Using PBEsol in Quantum ESPRESSO 7.5, the net spin moment per atom, volume per atom and formation energy were calculated for 10 crystals of space group Cmcm, and these values make up the table below. It should be said that the mean atomic mass does not come from the calculations but simply from the formula of each crystal.

```
crystal  mean atomic mass (u)  net moment per atom (μB)  volume per atom (Å³)  formation energy (eV/atom)
FeCN2                    24.0                     0.000                 9.645                        0.16
LiVFeO4                  25.4                     0.571                10.505                       -2.02
Mn2O3                    31.6                     1.511                10.649                       -1.49
FePO4                    25.1                     0.811                10.848                       -1.86
Fe2CoNi                  57.3                     1.932                10.942                        0.01
AlFeCo2                  50.2                     1.241                11.152                       -0.31
NaCoF3                   27.8                     0.600                11.165                       -2.07
VCrO4                    27.8                     0.500                11.370                       -2.24
MnSeO4                   33.0                     0.833                13.044                       -0.97
LaMnSi2                  62.5                     0.459                17.963                       -0.65
```

Crystals with a larger volume per atom tend to have a higher mean atomic mass as well, although this is a general tendency and not a strict rule. VCrO4 does not follow this trend, however: its volume per atom is larger than that of Fe2CoNi (11.370 Å³ against 10.942 Å³), yet its mean atomic mass, 27.8 u, is lower than the 57.3 u of Fe2CoNi. A mean volume per atom of 13.885 Å³ is found for the 3 crystals that contain manganese, against 10.804 Å³ for all the others. Of all the crystals in the table, LaMnSi2 has the largest volume per atom at 17.963 Å³, while FeCN2 has the smallest volume per atom at 9.645 Å³.